This brief covers 12 lead-doped crystals. For each, it gives substitution energy, change in volume per atom and distance to the site's neighbours. The values come from r2SCAN calculations run in the unnamed code.

```
crystal     crystal structure                      defect  substitution energy (eV)  change in volume (%)  mean distance to neighbours (Å)
GeNi2O4                spinel  Pb-doped, cell of 28 atoms                     3.025                  4.47                            2.075
NaLiAg2Cl4               Pmm2  Pb-doped, cell of 32 atoms                     3.296                  4.21                            2.996
Al3Rh2Ru               P4/mmm  Pb-doped, cell of 24 atoms                     3.618                  3.39                            2.672
Al2GaInP4                 R3m  Pb-doped, cell of 32 atoms                     2.696                  2.67                            2.654
AlGa5N6                  P3m1  Pb-doped, cell of 48 atoms                     4.928                  2.52                            2.205
YSc2InN4               I4/mmm  Pb-doped, cell of 32 atoms                     6.630                  2.24                            2.485
GaInSb2                    Cm  Pb-doped, cell of 32 atoms                    -0.020                  1.96                            3.170
In5As3P2                 Imm2  Pb-doped, cell of 30 atoms                     1.476                  1.67                            2.764
In3AgP2Se2              P-4m2  Pb-doped, cell of 32 atoms                     1.597                  1.52                            2.710
AlGaIn3Sb5                R3m  Pb-doped, cell of 40 atoms                     1.071                  1.03                            2.936
InRh                CsCl type  Pb-doped, cell of 32 atoms                     1.561                  0.74                            2.782
GeSn                 wurtzite  Pb-doped, cell of 36 atoms                     0.431                  0.55                            2.719
```

For distance to the site's neighbours, Pb-doped GaInSb2 leads with 3.170 Å. Pb-doped GeNi2O4 comes last with 2.075 Å. The substitution energy and the distance to the site's neighbours tend to move in opposite directions. Crystals with a higher substitution energy mostly have a smaller distance to the site's neighbours. Pb-doped NaLiAg2Cl4 goes against this trend. Its substitution energy is higher than that of Pb-doped GeSn, 3.296 eV against 0.431 eV. Yet its distance to the site's neighbours is larger, 2.996 Å against 2.719 Å.

Each defect is neutral. Its energy counts atoms as exchanged with the pure elements.